Results for crystals of space group Fd-3m: minimum direct gap, density and mean nearest-neighbour distance

We report the calculated minimum direct gap, density and mean nearest-neighbour distance of 11 crystals of space group Fd-3m. All values come from PBEsol runs in VASP 6.6.1.

| crystal | minimum direct gap (eV) | density (g/cm³) | mean nearest-neighbour distance (Å) |
|---|---|---|---|
| Ir2Pb2O7 | 0.5 | 11.179 | 2.053 |
| CO2 | 3.9 | 2.321 | 1.367 |
| TaAgO3 | 1.4 | 7.949 | 2.105 |
| AgPO3 | 0.8 | 6.419 | 1.854 |
| TaTlO3 | 1.2 | 9.552 | 2.143 |
| CsAlSe2 | 0.6 | 3.458 | 2.843 |
| CuReO4 | 1.8 | 6.598 | 1.794 |
| Ti2Sb2O7 | 1.9 | 5.737 | 2.026 |
| Y2Ge2O7 | 3.5 | 5.942 | 1.977 |
| ZrS2 | 0.3 | 3.783 | 2.551 |
| AgNbO3 | 1.4 | 5.791 | 2.117 |

Crystals with a larger mean nearest-neighbour distance tend to have a smaller minimum direct gap. The trend does not hold for TaTlO3 and Ir2Pb2O7. Although the mean nearest-neighbour distance of TaTlO3 is larger (2.143 Å versus 2.053 Å), its minimum direct gap, 1.2 eV, is larger than that of Ir2Pb2O7, 0.5 eV. A further exception is TaAgO3: its mean nearest-neighbour distance is larger than that of AgPO3 (2.105 Å against 1.854 Å), yet its minimum direct gap is larger (1.4 eV against 0.8 eV). The mean nearest-neighbour distance spans from 1.367 Å for CO2 to 2.843 Å for CsAlSe2.